## Calculated band gap, volume per atom and minimum optical phonon frequency of crystals of two elements

The table lists the band gap, volume per atom and minimum optical phonon frequency of 17 crystals of two elements, calculated with r2SCAN+rVV10 in VASP.

| crystal | structure | band gap (eV) | volume per atom (Å³) | min. optical phonon at Γ (cm⁻¹) |
|---|---|---|---|---|
| PdBi2 | I4/mmm | 0.00 | 24.713 | 38 |
| NiTe2 | CdI2 type | 0.00 | 22.667 | 81 |
| CuBr2 | CdI2 type | 0.00 | 23.267 | -72 |
| NiMo | WC type | 0.00 | 13.121 | 154 |
| PdTe2 | CdI2 type | 0.00 | 24.577 | 72 |
| Ca2N | R-3m | 0.00 | 23.843 | 175 |
| VS2 | CdI2 type | 0.00 | 17.087 | 230 |
| SnTe | R3m | 0.28 | 32.170 | 45 |
| GeS | R3m | 0.51 | 20.439 | 143 |
| MoTe2 | P6_3/mmc | 0.87 | 25.787 | 24 |
| CuBr | P4/nmm | 1.32 | 21.381 | 37 |
| NiBr2 | R-3m | 1.59 | 23.392 | 108 |
| SnO2 | rutile | 1.77 | 12.068 | 111 |
| AuBr | P4_2/ncm | 1.81 | 27.401 | 22 |
| AlAs | wurtzite | 2.08 | 22.743 | 75 |
| CS2 | rutile | 3.09 | 26.128 | 56 |
| SiO2 | rutile | 6.52 | 7.762 | 228 |

- The minimum optical phonon frequency ranges from -72 cm⁻¹ for CuBr2 to 230 cm⁻¹ for VS2.
- As a tendency, volume per atom and minimum optical phonon frequency move in opposite directions across these crystals.
- The tendency does not hold for CS2 and CuBr2. With 26.128 Å³ against 23.267 Å³, CS2 leads in volume per atom, while its minimum optical phonon frequency of 56 cm⁻¹ is higher than the -72 cm⁻¹ of CuBr2.
- The minimum optical phonon frequency of CuBr2 is -72 cm⁻¹ and that of NiBr2 is 108 cm⁻¹, although their volume per atom is nearly the same: 23.267 Å³ against 23.392 Å³.
- A mean minimum optical phonon frequency of 24 cm⁻¹ holds for the 4 crystals that contain bromine, and a mean of 110 cm⁻¹ for all others.

A negative frequency in the table stands for an imaginary mode, which indicates that the structure is not stable as given.